### Band gap, effective hole mass and mean nearest-neighbour distance of crystals that contain gallium

Calculations with PBEsol, run in VASP 6.6.1, gave the band gap, effective hole mass and mean nearest-neighbour distance of 11 crystals that contain gallium, which are listed in the table. Unlike the other columns, the mean atomic mass did not come from the calculations. It followed directly from the formula.

```
crystal            band gap (eV)  mean atomic mass (u)  hole mass (mₑ)  mean nearest-neighbour distance (Å)
Al2Ga3InN6 (P31m)          2.085                    38            0.49                                 1.93
Al4GaInP6 (C222)           1.485                    40            0.29                                 2.38
Al2Ga4SbP5 (Cm)            0.570                    51            0.20                                 2.37
Ga5Sb4P (I-4)              0.295                    87            0.05                                 2.51
ScAlGa2Se6 (R3)            0.737                    69            1.00                                 2.53
Sc4GaN5 (R3m)              2.456                    32            2.18                                 2.05
Al5GaN6 (P-6m2)            2.608                    24            0.52                                 1.91
Ga5As4P (R3m)              0.621                    68            0.10                                 2.42
AlGa2BN4 (Amm2)            2.468                    29            0.47                                 1.74
GaBiO3 (R-3c)              2.428                    65            0.93                                 2.05
YAlGa2N4 (I-4m2)           0.467                    39            0.31                                 2.03
```

Of the crystals in the table, Al5GaN6 had the largest band gap, at 2.608 eV, and Ga5Sb4P the smallest band gap, at 0.295 eV. The mean atomic mass and the band gap mostly ran in opposite directions: crystals with a higher mean atomic mass generally showed a smaller band gap. Against this tendency, ScAlGa2Se6 had a higher mean atomic mass than YAlGa2N4 (69 u against 39 u) but a band gap that was larger (0.737 eV against 0.467 eV). A mean band gap of 0.743 eV was found for the 4 crystals that contain phosphorus, and one of 1.893 eV for all others.